## Crystals of three elements: density, Fermi velocity and volume per atom

The table lists the density, Fermi velocity and volume per atom of 9 crystals of three elements. All values were calculated with WC in SIESTA 5.4.2.

```
crystal  structure  density (g/cm³)  mean Fermi velocity (×10⁵ m/s)  volume per atom (Å³)
Li2InPd      F-43m              6.1                           8.908                 16.07
Ti2NiMo     P4/mmm              7.2                           2.937                 14.35
MgNi2Sb    Heusler              7.6                           5.984                 14.42
InPdSn2      P-3m1              7.9                           7.383                 24.14
AlCu2Ru      F-43m              8.4                           5.199                 12.56
InCd2Pd      F-43m              9.9                          12.426                 18.63
TiWGe2        Pmm2             10.1                           5.795                 15.57
TaVC2         R-3m             10.7                           5.007                  9.97
InAgAu2      I-4m2             14.2                          11.211                 18.08
```

The table shows a tendency. A larger volume per atom usually comes with a higher Fermi velocity. Compare InPdSn2 with InAgAu2. InPdSn2 has the larger volume per atom of the two, 24.14 Å³ against 18.08 Å³. Its Fermi velocity is still lower, 7.383 ×10⁵ m/s against 11.211 ×10⁵ m/s. This pair is an exception. No crystal in the table exceeds the volume per atom of InPdSn2, which is 24.14 Å³. None falls below that of TaVC2, which is 9.97 Å³. The 4 crystals that contain indium have a mean volume per atom of 19.23 Å³. The others have a mean of 13.37 Å³.